Shown below are 7 sheets that contain bromine with their mean nearest-neighbour distance and band gap. All values were calculated with PBEsol using SIESTA 5.4.2.

| crystal | mean nearest-neighbour distance (Å) | band gap (eV) |
|---|---|---|
| Sn2Pb2I7Br | 3.132 | 2.191 |
| NbVAs2Br2 | 2.532 | 0.000 |
| CdBr2 | 2.775 | 3.593 |
| VCrBr6 | 2.493 | 0.000 |
| VBr3 | 2.514 | 0.000 |
| FeBr2 | 2.580 | 0.000 |
| Bi2I3BrCl2 | 2.886 | 2.650 |

Among these crystals, the mean nearest-neighbour distance is largest for Sn2Pb2I7Br and smallest for VCrBr6, at 3.132 Å and 2.493 Å respectively. On the whole, the band gap and the mean nearest-neighbour distance rise together: where the band gap is larger, the mean nearest-neighbour distance is mostly larger too. The trend does not hold everywhere. Compared with Sn2Pb2I7Br, CdBr2 has a larger band gap (3.593 eV against 2.191 eV), but its mean nearest-neighbour distance is smaller (2.775 Å against 3.132 Å).